Gap between filled and empty levels and substitution energy for a set of iodine-doped crystals

The table lists the gap between filled and empty levels and substitution energy of 8 iodine-doped crystals, calculated with PBEsol in Quantum ESPRESSO.

```
crystal       crystal structure                     defect  gap between filled and empty levels (eV)  substitution energy (eV)
AlH6ClO4                   C2/c  I-doped, cell of 48 atoms                                      4.79                      1.08
Ca6As2Br3Cl3              P-4m2  I-doped, cell of 28 atoms                                      1.49                      1.06
ZnSe2                      Pa-3  I-doped, cell of 24 atoms                                      0.13                      0.81
Mg3Br4F2                 I4/mmm  I-doped, cell of 36 atoms                                      3.04                      0.71
VTl3S4                    I-43m  I-doped, cell of 32 atoms                                      0.00                      0.69
Pb3SeS2                  I4/mmm  I-doped, cell of 30 atoms                                      0.00                      0.46
Zn2TeSe                      P2  I-doped, cell of 24 atoms                                      0.00                      0.36
CdHgSeS                    P3m1  I-doped, cell of 36 atoms                                      0.00                      0.17
```

For the 4 crystals that contain selenium, the gap between filled and empty levels averages 0.03 eV. For the others it averages 2.33 eV. The substitution energy mostly rises with the gap between filled and empty levels: a larger gap between filled and empty levels tends to come with a higher substitution energy. The trend fails for I-doped Mg3Br4F2 against I-doped Ca6As2Br3Cl3. With the larger gap between filled and empty levels (3.04 eV against 1.49 eV), I-doped Mg3Br4F2 has the lower substitution energy (0.71 eV against 1.06 eV). The defects are neutral, and their energies are for atoms exchanged with the pure elements.